In VASP, we ran PBE calculations on 12 crystals that contain germanium. The table holds the resulting density and volume per atom. Unlike the other columns, the mean atomic mass comes straight from the formula and not from the calculations.

```
crystal,structure,mean atomic mass (u),density (g/cm³),volume per atom (Å³)
Be6Ge,Pm-3m,18,1.8,16.7
Ge2Sn,C2/m,88,6.3,23.2
Si3Ge,Pmmm,39,4.0,16.1
LiGeBr3,cubic perovskite,64,3.2,33.5
NiGe3,P4/mmm,69,6.7,17.2
Ge3Sb2,R-3m,92,6.4,23.9
PtGe2,Pnnm,113,10.3,18.3
WGe5,P6/mmm,91,8.6,17.6
WGe4,Im-3m,95,7.6,20.9
Zn2GeN3,P6/mmm,41,3.5,19.2
PtSi3Ge2,Cmmm,71,5.8,20.4
Ge3SnSe4,P4/mmm,82,5.6,24.1
```

- Of all crystals in the table, PtGe2 has the highest density (10.3 g/cm³), and Be6Ge has the lowest density (1.8 g/cm³).
- If you compare the mean atomic mass and the density column, you will see that a higher mean atomic mass mostly goes with a higher density.
- Ge2Sn and NiGe3 go against this tendency. The mean atomic mass is 88 u for Ge2Sn and 69 u for NiGe3, so it is higher for Ge2Sn, but the density of Ge2Sn is lower: 6.3 g/cm³ compared with 6.7 g/cm³.
- Density is the mean atomic mass divided by the volume per atom. The atoms of Ge2Sn are heavier, but its volume per atom is 23.2 Å³, compared with 17.2 Å³ for NiGe3. This larger volume outweighs the heavier mass, so Ge2Sn is the less dense of the two.
- Comparing LiGeBr3 with Si3Ge gives another case of this kind. Of the two, LiGeBr3 has the higher mean atomic mass (64 u, compared with 39 u), yet its density (3.2 g/cm³) is lower than that of Si3Ge (4.0 g/cm³).
- Although the atoms of LiGeBr3 are heavier than those of Si3Ge, they occupy more space (33.5 Å³ per atom against 16.1 Å³). Since density is mean atomic mass over volume per atom, this explains why LiGeBr3 has the lower density.